Crystals that contain sulfur: density of states near the Fermi level and net spin moment per atom

This entry covers 14 crystals that contain sulfur. Their density of states near the Fermi level and net spin moment per atom were calculated with r2SCAN+rVV10, using VASP 6.6.1. Structures were relaxed beforehand with PBE+D3(BJ). The mean atomic mass needs no calculation. The formula fixes it.

```
crystal    structure  DOS within 0.2 eV of the Fermi level (states/eV per atom)  net moment per atom (μB)  mean atomic mass (u)
TaReSe2S2       P3m1                                                      0.572                     0.087                  98.2
HfVSe3S           Pm                                                      0.330                     0.188                  83.1
VPtSe2S2        C2/m                                                      0.365                     0.209                  78.0
VWSe2S2         P3m1                                                      0.131                     0.158                  76.1
VSnSe3S         P3m1                                                      0.359                     0.176                  73.1
Hf2MoS6         C2/m                                                      0.255                     0.197                  71.7
VSn2Se3S3         Cm                                                      0.272                     0.114                  69.1
VWSeS3          P3m1                                                      0.186                     0.154                  68.3
VSnSe2S2        P3m1                                                      0.358                     0.171                  65.3
VBiS4          P-6m2                                                      0.531                     0.159                  64.7
TiMoTeS3        P3m1                                                      0.481                     0.116                  61.3
VSn2S6          C2/m                                                      0.190                     0.111                  53.4
FeSbS4          P3m1                                                      0.859                     0.337                  51.0
TiPS3            R-3                                                      0.244                     0.197                  35.0
```

In this set, the density of states near the Fermi level does not follow the net spin moment per atom in any clear way.